Calculated values of mean nearest-neighbour distance and elastic constant C33 for crystals of space group P6_3/mmc

Calculated mean nearest-neighbour distance and elastic constant C33 of 10 crystals of space group P6_3/mmc are collected in the table. All values were obtained with optB88-vdW in CP2K.

```
crystal  mean nearest-neighbour distance (Å)  C33 (GPa)
LiTaTe2                                 2.85         82
ReTe2                                   2.74         40
MoSe2                                   2.57         46
Sn                                      2.89         70
InSe                                    2.70         34
BP                                      1.85         31
Ge                                      2.50        127
GaP                                     2.27         19
Si                                      2.36        202
LiTaSe2                                 2.65        114
```

In this table, the elastic constant C33 and the mean nearest-neighbour distance vary largely independently of each other. The mean nearest-neighbour distance spans from 1.85 Å for BP to 2.89 Å for Sn.